Crystals of space group P3m1: density of states near the Fermi level and mean nearest-neighbour distance

This table covers 16 crystals of space group P3m1. For each one it gives the density of states near the Fermi level and mean nearest-neighbour distance. We calculated these with rev-vdW-DF2, using CP2K 2026.2.

```
crystal	DOS within 0.2 eV of the Fermi level (states/eV per atom)	mean nearest-neighbour distance (Å)
AuBiS2	0.27	2.6131
ReSnSe2S2	0.53	2.5734
TiSeS	0.22	2.4660
ZrHfWSe6	0.26	2.6447
ReSnSeS3	0.43	2.5483
AlBPN	0.21	1.9164
TaNF	0.86	2.0850
Ge3PbC4	0.51	1.9820
TaSnSe2S2	0.50	2.6109
NbBiBr	0.71	2.8134
GeSn5C4	0.15	2.2678
HfTaSnSe6	0.30	2.6831
TaWTeS3	0.43	2.5071
GePbC2	0.27	2.0727
TaSiSnC	0.77	2.2222
TaSiC2	0.21	1.9702
```

The density of states near the Fermi level is highest for TaNF, at 0.86 states/eV per atom. It is lowest for GeSn5C4, at 0.15 states/eV per atom. We see no clear link between the density of states near the Fermi level and the mean nearest-neighbour distance here.